**Table of maximum shift of a host atom and outward shift of the neighbours for point defects in crystals that contain fluorine**

The table below lists the maximum shift of a host atom and outward shift of the neighbours of 10 point defects in crystals that contain fluorine. All values were calculated with MACE-MPA-0 in MACE 0.3.16.

```
crystal  crystal structure                                                                       defect  max. shift of a host atom (Å)  mean outward shift of neighbours (Å)
ZrMnF6               Fm-3m                                                 Mn vacancy, cell of 31 atoms                          0.093                                  0.09
CsKH2F4               I422  Cs-on-K antisite, −1.5% biaxial strain in the (001) plane, cell of 32 atoms                          0.225                                  0.19
AlF3             ReO3 type                                                 Al vacancy, cell of 31 atoms                          0.064                                  0.06
SrZnSbF             P4/nmm                                          Zn-on-Sb antisite, cell of 32 atoms                          0.147                                 -0.15
AlGaF6              P4/mmm                                                 Al vacancy, cell of 31 atoms                          0.100                                  0.09
CaCrF4              I4/mcm                                                 Cr vacancy, cell of 23 atoms                          0.883                                  0.33
MnCoF4                Cmm2                                          Mn-on-Co antisite, cell of 24 atoms                          0.054                                  0.04
RbMnF3    cubic perovskite                                                 Rb vacancy, cell of 29 atoms                          0.108                                  0.07
MnZnF4                Cmmm                                                 Mn vacancy, cell of 23 atoms                          0.301                                  0.17
ZrVF6                Fm-3m                                           Zr-on-V antisite, cell of 32 atoms                          0.084                                 -0.03
```

The maximum shift of a host atom and the outward shift of the neighbours tend to go together here. Where the maximum shift of a host atom is larger, the outward shift of the neighbours is mostly larger as well. Compare the Zn-on-Sb antisite in SrZnSbF with the Mn vacancy in ZrMnF6: the maximum shift of a host atom of the Zn-on-Sb antisite in SrZnSbF is larger (0.147 Å against 0.093 Å), while its outward shift of the neighbours is smaller (-0.15 Å against 0.09 Å). This runs against the tendency. Among these crystals the maximum shift of a host atom is largest for the Cr vacancy in CaCrF4 and smallest for the Mn-on-Co antisite in MnCoF4, with values of 0.883 Å and 0.054 Å.